For 6 crystals of space group P4mm, the band gaps were calculated with B3LYP using Quantum ESPRESSO 7.5. The results are given below. All structures were relaxed with PBEsol before these calculations. The mean atomic mass is derived from the formula of each crystal and is not a calculated quantity.

| crystal | band gap (eV) | mean atomic mass (u) |
|---|---|---|
| KNbO3 | 3.25 | 36 |
| Ba2ZrTiO6 | 4.32 | 51 |
| BaTiO3 | 3.68 | 47 |
| RbNbO3 | 3.45 | 45 |
| LiNbO3 | 3.62 | 30 |
| SrMg2N2 | 2.65 | 33 |

- Ba2ZrTiO6 shows the largest band gap, 4.32 eV, while SrMg2N2 shows the smallest band gap, 2.65 eV.
- The mean atomic mass and the band gap generally rise together across the table.
- KNbO3 and LiNbO3 run against this tendency: KNbO3 has the higher mean atomic mass (36 u against 30 u), yet its band gap is smaller (3.25 eV against 3.62 eV).